**Crystals that contain aluminium, calculated effective electron mass and band gap**

Listed are 8 crystals that contain aluminium with their effective electron mass and band gap, as calculated with revPBE in Quantum ESPRESSO 7.5. Structural relaxation preceded these calculations and was done with PBEsol. Mean atomic masses are taken from the formulas, not from the calculations.

| crystal | mean atomic mass (u) | electron mass (mₑ) | band gap (eV) |
|---|---|---|---|
| YAl2GaN4 (P-42m) | 33.58 | 0.2 | 2.0 |
| Al2GaB2N5 (R3m) | 21.53 | 0.4 | 2.8 |
| NaLiAl2O4 (C2/m) | 18.49 | 0.5 | 5.8 |
| Al2InB2N5 (R3m) | 26.04 | 0.5 | 1.0 |
| AlGaB2N4 (P3m1) | 21.79 | 0.7 | 3.0 |
| LaAl2BiO6 (I-42m) | 49.78 | 0.3 | 2.7 |
| Al2AsP (R3m) | 39.96 | 0.3 | 1.4 |
| Al2GaInO6 (R3) | 33.45 | 0.3 | 3.2 |

AlGaB2N4 has the largest effective electron mass in the table, 0.7 mₑ. The smallest effective electron mass, 0.2 mₑ, belongs to YAl2GaN4. Where the effective electron mass is larger, the mean atomic mass is mostly lower. The trend does not hold for LaAl2BiO6 and YAl2GaN4. With 0.3 mₑ against 0.2 mₑ, the effective electron mass of LaAl2BiO6 is larger, while its mean atomic mass, 49.78 u against 33.58 u, is higher. Of the crystals listed, 3 contain boron. Their mean effective electron mass is 0.5 mₑ, compared with 0.3 mₑ for the others.